Calculated values (GLLB-SC, GPAW) of the band gaps are tabulated for 14 crystals of space group R3m that contain germanium. The crystal structures had been relaxed beforehand with PBEsol. Unlike the other columns, the mean atomic mass is fixed by the formula.

```
crystal      mean atomic mass (u)  band gap (eV)
GeSiC2                       31.2          2.520
Zr2Si3GeN8                   32.2          2.367
ZrSi3GeSnN8                  34.2          2.183
Si3Ge                        39.2          0.927
SiGe4SnN8                    39.2          3.213
ZrGe2N4                      41.8          1.987
Ge2SnN4                      45.7          1.945
GeS                          52.3          0.423
HfGe2N4                      54.3          2.150
SiGe3                        61.5          0.667
GeSe                         75.8          0.489
Ti2Pt2SiGe                   97.8          1.480
GeSnTeSe                     99.5          0.383
GeSn3Te4                    117.4          0.229
```

The band gap ranges from 0.229 eV for GeSn3Te4 to 3.213 eV for SiGe4SnN8. As a rule, the band gap falls as the mean atomic mass rises in this table. An exception is HfGe2N4: its mean atomic mass is higher than that of Si3Ge (54.3 u against 39.2 u), yet its band gap is larger (2.150 eV against 0.927 eV). Split by whether they contain nitrogen, the crystals give mean band gaps of 2.308 eV (6 crystals) and 0.890 eV (the rest).